For this sheet I ran PBEsol calculations in VASP 6.6.1 on 11 crystals of four elements. The table gives the resulting density, formation energy and volume per atom.

```json
[
  {"crystal": "Ni3Ir2RuSi3 (Amm2)", "density (g/cm³)": 11.522, "formation energy (eV/atom)": -0.586, "volume per atom (Å³)": 11.943},
  {"crystal": "La2HfZnO6 (Fm-3m)", "density (g/cm³)": 7.954, "formation energy (eV/atom)": -2.994, "volume per atom (Å³)": 12.896},
  {"crystal": "AlIn6BN8 (P-42m)", "density (g/cm³)": 6.585, "formation energy (eV/atom)": -0.211, "volume per atom (Å³)": 13.220},
  {"crystal": "Co2Ni2PdSi10 (Imm2)", "density (g/cm³)": 5.197, "formation energy (eV/atom)": -0.492, "volume per atom (Å³)": 13.261},
  {"crystal": "AlGa3AsN3 (R3m)", "density (g/cm³)": 5.459, "formation energy (eV/atom)": -0.445, "volume per atom (Å³)": 13.427},
  {"crystal": "HfSi4GeO12 (C2)", "density (g/cm³)": 3.621, "formation energy (eV/atom)": -2.745, "volume per atom (Å³)": 14.150},
  {"crystal": "Zr2Al12WMo (Pmmm)", "density (g/cm³)": 5.122, "formation energy (eV/atom)": -0.347, "volume per atom (Å³)": 15.925},
  {"crystal": "La2Au4HgGe (R-3m)", "density (g/cm³)": 12.676, "formation energy (eV/atom)": -0.591, "volume per atom (Å³)": 21.924},
  {"crystal": "Zn2CdHgS4 (P3m1)", "density (g/cm³)": 5.383, "formation energy (eV/atom)": -0.570, "volume per atom (Å³)": 22.058},
  {"crystal": "Sr2CeWS6 (P4/mmm)", "density (g/cm³)": 4.709, "formation energy (eV/atom)": -1.242, "volume per atom (Å³)": 24.386},
  {"crystal": "Ba2Mn2Bi2O (P6_3/mmc)", "density (g/cm³)": 6.988, "formation energy (eV/atom)": -0.820, "volume per atom (Å³)": 27.786}
]
```

Among these crystals, the formation energy of AlIn6BN8 is highest, at −0.211 eV/atom, while that of La2HfZnO6 is lowest, at −2.994 eV/atom. Knowing the volume per atom of a crystal in this table tells me little about its formation energy. Of the crystals in the table, 3 contain oxygen. Their mean formation energy is −2.186 eV/atom, against −0.560 eV/atom for the remaining ones.